A table of lattice parameter a and formation energy for crystals of the Cu3Au type

For this exercise we took 11 crystals of the Cu3Au type and calculated their lattice parameter a and formation energy with SevenNet-l3i5, using SevenNet. The results are in the table.

| crystal | a (Å) | formation energy (eV/atom) |
|---|---|---|
| Cu3Au | 3.77 | -0.04 |
| VZn3 | 3.83 | -0.05 |
| AlPt3 | 3.92 | -0.71 |
| TiZn3 | 3.93 | -0.22 |
| InPt3 | 4.05 | -0.38 |
| Pt3Sn | 4.06 | -0.40 |
| Ti3Ag | 4.10 | 0.05 |
| Au3Pt | 4.11 | 0.04 |
| LaIn3 | 4.79 | -0.51 |
| La3Mg | 5.13 | -0.05 |
| Sr3Ca | 5.90 | 0.01 |

Of all the crystals, Sr3Ca had the largest lattice parameter a (5.90 Å), while Cu3Au had the smallest (3.77 Å). In this set of crystals, the lattice parameter a told us little about the formation energy. We saw no clear pattern between them.